The table below holds the substitution energy and distance to the site's neighbours for 7 point defects in crystals that contain nitrogen. All values are computed with MACE-MPA-0 in MACE.

| crystal | crystal structure | defect | substitution energy (eV) | mean distance to neighbours (Å) |
|---|---|---|---|---|
| HfN | NiAs type | C-doped, cell of 48 atoms | 1.50 | 2.2649 |
| AlGa4N5 | R3m | Cd-doped, cell of 40 atoms | 3.09 | 2.1648 |
| Ga2AsN | R3m | Sn-doped, cell of 28 atoms | 0.68 | 2.6413 |
| Ta2NbN3 | P-6 | S-doped, cell of 36 atoms | 2.07 | 2.4034 |
| Li5NCl2 | R-3m | Si-doped, cell of 32 atoms | 3.15 | 2.4254 |
| Zr5HfN6 | P2/m | C-doped, cell of 24 atoms | 1.23 | 2.2823 |
| MoN | P6_3mc | Zr-doped, cell of 32 atoms | -1.25 | 2.2447 |

Knowing the substitution energy of a crystal in this table tells little about its distance to the site's neighbours. The substitution energy ranges from -1.25 eV for Zr-doped MoN up to 3.15 eV for Si-doped Li5NCl2.

For the defects, the charge is zero and the reference for exchanged atoms is the pure elements.